Surface energy and mean nearest-neighbour distance of films that contain molybdenum

The table below lists the surface energy and mean nearest-neighbour distance of 7 films that contain molybdenum. I calculated all values with MACE-MPA-0 in MACE.

| crystal | crystal structure | film | surface energy (J/m²) | mean nearest-neighbour distance (Å) |
|---|---|---|---|---|
| Ni6MoSi6(10-11) | P6/mmm | 11.0 Å | 1.87 | 2.34 |
| Mo2C(010) | Pbcn | 6.0 Å | 2.92 | 2.07 |
| MoAs2(100) | I4/mmm | 8.4 Å | 0.75 | 2.64 |
| CrMo3N4(11-20) | P-6m2 | 5.6 Å | 1.88 | 2.00 |
| WMoN2(11-20) | P3m1 | 4.4 Å | 1.42 | 1.98 |
| GaMo4S8(001) | F-43m | 4.8 Å | 0.53 | 2.32 |
| Ta2Mo3(010) | Fmmm | 4.6 Å | 2.48 | 2.67 |

The surface energy and mean nearest-neighbour distance columns show no clear relation to each other. Of all entries, Mo2C(010) has the highest surface energy, at 2.92 J/m², and GaMo4S8(001) the lowest, at 0.53 J/m².